Table of band gap and effective hole mass, crystals that contain selenium

For 6 crystals that contain selenium, the band gap and effective hole mass were calculated in SIESTA with PBEsol+D3(BJ). The results are tabulated here. The structures used here were first relaxed with r2SCAN. Band gaps calculated with PBEsol+D3(BJ) are usually smaller than measured ones.

```
crystal      structure  band gap (eV)  hole mass (mₑ)
MgCdHgSe3         P3m1           0.41             0.1
Zn2TeSe          I-42d           1.29             0.2
MgZn3Te2Se2         C2           1.52             0.3
Al2CuAsSe2       I-4m2           0.77             0.3
MgZnTeSe            Cc           1.83             0.4
Mg3ZnTe2Se2         C2           2.06             0.4
```

A larger effective hole mass mostly goes with a larger band gap in this table. Al2CuAsSe2 has a larger effective hole mass than Zn2TeSe (0.3 mₑ against 0.2 mₑ). Its band gap is nevertheless smaller: 0.77 eV against 1.29 eV.